### Table of band gaps for crystals that contain indium

The table lists the band gaps of 7 crystals that contain indium, calculated with PBE in CP2K 2026.2. The geometries come from an earlier relaxation with PBEsol. The mean atomic mass requires no calculation beyond the formula.

| crystal | structure | mean atomic mass (u) | band gap (eV) |
|---|---|---|---|
| LiIn3Co6Sb3 | P-6m2 | 82 | 0.000 |
| ScInO3 | P-3m1 | 42 | 1.587 |
| YSc2InN4 | I-4m2 | 44 | 0.741 |
| Cs2NaInF6 | Fm-3m | 52 | 5.636 |
| Sc3InO6 | Cm | 35 | 3.573 |
| InAu2Sn2Sb | P-4m2 | 145 | 0.000 |
| KIn9Ni2 | P6/mmm | 99 | 0.000 |

The mean atomic mass tends to fall as the band gap rises. An exception: Cs2NaInF6, with a larger band gap than ScInO3 (5.636 eV against 1.587 eV), has a mean atomic mass of 52 u, which is higher than the 42 u of ScInO3.

The band gaps obtained with PBE usually fall short of measured band gaps.